### Calculated maximum zone-centre phonon frequency without LO shift, minimum optical phonon frequency and band gap of crystals that contain boron

Using VASP with RPBE+D3, we computed maximum zone-centre phonon frequency without LO shift, minimum optical phonon frequency and band gap for 6 crystals that contain boron. The values follow.

| crystal | structure | max. phonon at Γ, no LO shift (cm⁻¹) | min. optical phonon at Γ (cm⁻¹) | band gap (eV) |
|---|---|---|---|---|
| InB3P4 | P-43m | 642.4 | 133.1 | 0.000 |
| InB3Sb4 | P-43m | 507.1 | 68.7 | 0.000 |
| InBP2 | P-4m2 | 638.3 | 114.3 | 0.199 |
| GaBP2 | P-4m2 | 673.1 | 166.9 | 0.431 |
| AlBP2 | P-4m2 | 664.8 | 190.2 | 0.749 |
| B2SbAs | P-4m2 | 664.3 | 153.1 | 0.858 |

In the series AlBP2 0.749 eV, GaBP2 0.431 eV, InBP2 0.199 eV, the band gap decreases with each step down the group. Crystals whose band gap is larger tend to have a higher minimum optical phonon frequency as well. One case against the tendency is InBP2 versus InB3P4: band gap 0.199 eV against 0.000 eV, but minimum optical phonon frequency 114.3 cm⁻¹ against 133.1 cm⁻¹, so the minimum optical phonon frequency of InBP2 is lower. Mean band gap: 0.066 eV for the 3 crystals that contain indium, 0.679 eV for the others.